Calculated formation energy, density and mean nearest-neighbour distance of crystals that contain lanthanum

The table below lists the formation energy, density and mean nearest-neighbour distance of 13 crystals that contain lanthanum, calculated with PBE in VASP 6.6.1.

| crystal | structure | formation energy (eV/atom) | density (g/cm³) | mean nearest-neighbour distance (Å) |
|---|---|---|---|---|
| LaMg2 | Cmcm | -0.04 | 3.651 | 3.3380 |
| BaLa3Sb3S | P-6m2 | -1.24 | 4.926 | 3.0598 |
| La2CdCu2 | Cmmm | -0.28 | 6.951 | 2.8624 |
| La2PN | R-3m | -1.35 | 5.879 | 2.7830 |
| LaAl2Ga2 | I4/mmm | -0.49 | 5.355 | 2.7355 |
| La2FeMoSi2 | P-4m2 | -0.42 | 6.312 | 2.6989 |
| La2Ga4Pd3Ir | P4mm | -0.80 | 8.932 | 2.6876 |
| LaTaP2Cl2 | R-3m | -0.68 | 5.395 | 2.6073 |
| La4PClO4 | C2/m | -2.96 | 5.481 | 2.5225 |
| La2WS6 | R-3 | -1.28 | 5.393 | 2.4911 |
| LaNbSn2O6 | C2/m | -2.25 | 5.892 | 2.0987 |
| LaAl2BiO6 | R3 | -2.70 | 7.371 | 2.0185 |
| LaMgAlO4 | I4mm | -2.47 | 4.885 | 1.8916 |

Within this set, the mean nearest-neighbour distance offers no reliable guide to the density. A comparison of La2FeMoSi2 and La2Ga4Pd3Ir shows that a nearly equal mean nearest-neighbour distance (2.6989 Å, 2.6876 Å) can go with a clearly different density (6.312 g/cm³, 8.932 g/cm³). With a density of 8.932 g/cm³, La2Ga4Pd3Ir stands at the top of the set. LaMg2 stands at the bottom, with 3.651 g/cm³. Calculations of this kind do not establish whether all of these crystals can be made, and some of them exist only on paper.